## Table of density, mean nearest-neighbour distance and formation energy: crystals that contain cobalt

The table gives density, mean nearest-neighbour distance and formation energy for 10 crystals that contain cobalt, calculated with PET-OMat-S in UPET.

```
crystal         structure  density (g/cm³)  mean nearest-neighbour distance (Å)  formation energy (eV/atom)
MnFeCo3Pd3           R-3m             9.56                               2.6474                        0.02
FeCoPd2             F-43m             9.83                               2.6192                        0.08
CoNi2Cu6Pt3          Pmm2            12.51                               2.5726                       -0.05
TiCo              WC type             6.61                               2.5488                       -0.05
CoNiMo               P3m1             9.39                               2.5417                        0.20
GaFe2Co3           P4/mmm             8.49                               2.4587                       -0.14
CoSiGe       half-Heusler             6.33                               2.3877                       -0.26
CoNi3Si4               Pm             6.00                               2.2809                       -0.50
Fe3CoSe2S2             Pm             6.91                               2.2167                       -0.24
MnCoNi2B2              Cm             7.81                               2.1158                       -0.26
```

On the whole, the formation energy is higher where the mean nearest-neighbour distance is larger. MnFeCo3Pd3 goes against this. Its mean nearest-neighbour distance is larger than that of CoNiMo (2.6474 Å against 2.5417 Å), yet its formation energy is lower (0.02 eV/atom against 0.20 eV/atom). Of the crystals listed, MnFeCo3Pd3 has the largest mean nearest-neighbour distance (2.6474 Å). The smallest belongs to MnCoNi2B2 (2.1158 Å).